This entry covers 18 crystals of space group P-1. Their volume per atom and maximum atomic spin moment were calculated with PBE+U, using VASP. The mean atomic mass is given for reference. It follows from the formula alone.

| crystal | volume per atom (Å³) | max. spin moment of an atom (μB) | mean atomic mass (u) |
|---|---|---|---|
| Cs2Rb2Fe3O5 | 22.22 | 3.69 | 57.0 |
| CsK2NiF6 | 20.59 | 1.01 | 38.4 |
| CsRb2CoF6 | 20.50 | 3.27 | 47.7 |
| Rb3MnF6 | 19.39 | 3.82 | 42.5 |
| RbNa2V3O9 | 16.30 | 0.00 | 28.6 |
| VTlS2O8 | 15.49 | 1.90 | 37.3 |
| KFeSi3O8 | 15.17 | 4.28 | 23.6 |
| Sr2VCu2F12 | 15.02 | 0.99 | 34.2 |
| BaV3CoO10 | 14.01 | 2.95 | 33.9 |
| ZnFeF5 | 13.76 | 4.43 | 30.9 |
| VZn2BiO6 | 13.66 | 0.00 | 48.7 |
| SrFe2P4O14 | 12.78 | 4.39 | 26.1 |
| LiMn2Ge3O9 | 12.73 | 4.62 | 31.9 |
| Fe4GeO8 | 11.77 | 4.29 | 32.6 |
| Ca2CrIrO6 | 11.59 | 2.90 | 42.0 |
| Fe2Pd3PtO8 | 11.59 | 4.20 | 53.9 |
| NbCr3O7 | 11.38 | 3.05 | 32.8 |
| V7ZnO12 | 10.55 | 1.89 | 30.7 |

No clear link between maximum atomic spin moment and mean atomic mass appears here. Averaged over the 6 crystals that contain vanadium, the maximum atomic spin moment is 1.29 μB. Averaged over all others, it is 3.66 μB. The maximum atomic spin moment hardly separates KFeSi3O8 (4.28 μB) from Fe2Pd3PtO8 (4.20 μB). The mean atomic mass does, with 23.6 u against 53.9 u.